Computed densities of states near the Fermi level across crystals that contain cobalt

For 15 crystals that contain cobalt, we calculated the densities of states near the Fermi level with r2SCAN as implemented in Quantum ESPRESSO. All structures were first relaxed with PBEsol, a method other than the one used here. The calculations do not provide the mean atomic mass. It is obtained from the formula of each crystal.

```
crystal     structure  mean atomic mass (u)  DOS within 0.2 eV of the Fermi level (states/eV per atom)
Hf2VCo         P4/mmm                116.71                                                      1.021
CoSi2        fluorite                 38.37                                                      0.323
SrCo2P2        I4/mmm                 53.49                                                      0.505
CoSi        NiAs type                 43.51                                                      0.466
Co2NiPtSi4         Pm                 60.50                                                      0.221
TiCo4Mo         F-43m                 63.26                                                      1.625
CoW6Mo          P-6m2                157.24                                                      1.055
CoSi        rock salt                 43.51                                                      0.649
Co2NiSi6        P-3m1                 38.34                                                      0.213
TiNbCo4         F-43m                 62.75                                                      1.429
NbCoNiRu         Pmmm                 77.90                                                      0.559
BaCoO3       P6_3/mmc                 48.85                                                      0.435
MnFe6Co          Pmm2                 56.12                                                      1.144
CoNiSi4        P4/mmm                 38.33                                                      0.176
MnCo2Ni2W5     P4/mmm                120.94                                                      1.141
```

- Across the table, the density of states near the Fermi level spans from 0.176 states/eV per atom for CoNiSi4 up to 1.625 states/eV per atom for TiCo4Mo.
- There is a tendency for the density of states near the Fermi level to be higher where the mean atomic mass is higher.
- Co2NiPtSi4 and CoSi (rock salt) run against this tendency. Co2NiPtSi4 has the higher mean atomic mass of the two (60.50 u against 43.51 u), yet its density of states near the Fermi level is lower (0.221 states/eV per atom against 0.649 states/eV per atom).
- The same kind of deviation occurs for CoW6Mo and TiCo4Mo. CoW6Mo shows the higher mean atomic mass of the two, 157.24 u compared with 63.26 u. Its density of states near the Fermi level is still lower than that of TiCo4Mo, 1.055 states/eV per atom compared with 1.625 states/eV per atom.
- Separating the 6 crystals that contain silicon from the rest gives mean density of states near the Fermi level values of 0.341 states/eV per atom and 0.990 states/eV per atom, respectively.